The table below lists 17 crystals of three elements with their bulk modulus and band gap, all of them calculated with PBE+D3(BJ) in VASP.

```
crystal	bulk modulus (GPa)	band gap (eV)
TaPF8 (Cmmm)	13	2.5
CaCdI4 (C2/m)	16	2.3
TaBiCl8 (P2)	10	2.3
CdIBr (P-4m2)	14	1.8
Mg2AsI (R3m)	27	0.8
WMo3S8 (Pmm2)	63	0.8
ZrHf2S6 (C2/m)	40	0.8
MoTeSe (P6_3mc)	53	0.6
InAgI4 (P2/m)	17	0.5
AlCuI4 (C2/m)	20	0.4
GaInSe2 (R3m)	29	0.3
Bi4Te3Se3 (R-3m)	39	0.2
AlAgSi (P4/nmm)	86	0.0
In2BiSb (P4mm)	40	0.0
NbSeS (P-3m1)	54	0.0
HfMoS4 (P-6m2)	53	0.0
ReTeS (P-6m2)	49	0.0
```

If you sort by band gap, the bulk moduli tend to drop as you go, so a larger band gap mostly goes with a lower bulk modulus. The tendency does not hold for every pair. WMo3S8 has the larger band gap (0.8 eV against 0.2 eV for Bi4Te3Se3), yet its bulk modulus of 63 GPa is higher than that of Bi4Te3Se3, at 39 GPa. Another exception shows up when you put ZrHf2S6 next to AlCuI4. The band gap of ZrHf2S6 is larger, 0.8 eV to 0.4 eV, while its bulk modulus is higher, 40 GPa to 20 GPa. Of all the crystals here, the bulk modulus is highest for AlAgSi (86 GPa) and lowest for TaBiCl8 (10 GPa). If you split the table, the 5 crystals that contain iodine come to a mean bulk modulus of 19 GPa, and the rest to 44 GPa.